The table below lists the shear modulus and maximum zone-centre phonon frequency without LO shift of 9 crystals that contain aluminium, calculated with PBEsol in VASP 6.6.1.

```json
[
  {"crystal": "AlIn3As4", "structure": "P-4m2", "shear modulus (GPa)": 28.6, "max. phonon at Γ, no LO shift (cm⁻¹)": 339.21},
  {"crystal": "Al2GaSb2As", "structure": "Imm2", "shear modulus (GPa)": 32.1, "max. phonon at Γ, no LO shift (cm⁻¹)": 346.63},
  {"crystal": "Al3CuAs2Te2", "structure": "P-4m2", "shear modulus (GPa)": 30.9, "max. phonon at Γ, no LO shift (cm⁻¹)": 369.69},
  {"crystal": "Al5Cu", "structure": "I4/mcm", "shear modulus (GPa)": 38.7, "max. phonon at Γ, no LO shift (cm⁻¹)": 370.75},
  {"crystal": "Ti2Al5Co", "structure": "P4/mmm", "shear modulus (GPa)": 81.4, "max. phonon at Γ, no LO shift (cm⁻¹)": 394.08},
  {"crystal": "ZnAlPS", "structure": "R3m", "shear modulus (GPa)": 40.3, "max. phonon at Γ, no LO shift (cm⁻¹)": 452.78},
  {"crystal": "Sc3AlInN5", "structure": "Cm", "shear modulus (GPa)": 141.1, "max. phonon at Γ, no LO shift (cm⁻¹)": 597.83},
  {"crystal": "AlGaHgO4", "structure": "R3m", "shear modulus (GPa)": 37.3, "max. phonon at Γ, no LO shift (cm⁻¹)": 670.06},
  {"crystal": "Sc3Al3InN7", "structure": "I4mm", "shear modulus (GPa)": 152.5, "max. phonon at Γ, no LO shift (cm⁻¹)": 830.59}
]
```

As a general tendency, rather than a rule, the crystals with a higher maximum zone-centre phonon frequency without LO shift are also those with a higher shear modulus. The tendency does not hold for AlGaHgO4 and Ti2Al5Co. The maximum zone-centre phonon frequency without LO shift is 670.06 cm⁻¹ for AlGaHgO4 and 394.08 cm⁻¹ for Ti2Al5Co, but the shear modulus of AlGaHgO4, 37.3 GPa, is lower than the 81.4 GPa of Ti2Al5Co.

The shear modulus ranges from 28.6 GPa for AlIn3As4 to 152.5 GPa for Sc3Al3InN7. Among the 3 crystals that contain indium, the shear modulus averages 107.4 GPa, whereas the remaining crystals average 43.5 GPa.